I calculated the band gaps of 11 crystals that contain yttrium with HSE06@PBE, using GPAW, and collected the results in the table below. The geometries were relaxed with r2SCAN in a separate step before I ran these calculations. Unlike the other columns, the mean atomic mass needs no calculation beyond the formula.

| crystal | structure | mean atomic mass (u) | band gap (eV) |
|---|---|---|---|
| YInSi2O7 | C2 | 34 | 5.496 |
| Y2SiGeO7 | Cm | 36 | 6.307 |
| Y2O3 | P-42_1c | 45 | 4.943 |
| KYSn2O6 | P4/mmm | 46 | 3.279 |
| LuYF6 | Fm-3m | 47 | 9.287 |
| Y2TaNbO8 | C2 | 48 | 5.685 |
| YCl3 | P6_3/m | 49 | 5.448 |
| LaY5Ta2O14 | C2/m | 53 | 5.468 |
| LaYO3 | P3m1 | 55 | 5.916 |
| La2LuY3O9 | P3m1 | 58 | 5.777 |
| Y2Hf2O7 | C2/m | 59 | 5.961 |

The band gap ranges from 3.279 eV for KYSn2O6 up to 9.287 eV for LuYF6. Across this table, the band gap shows no clear dependence on the mean atomic mass.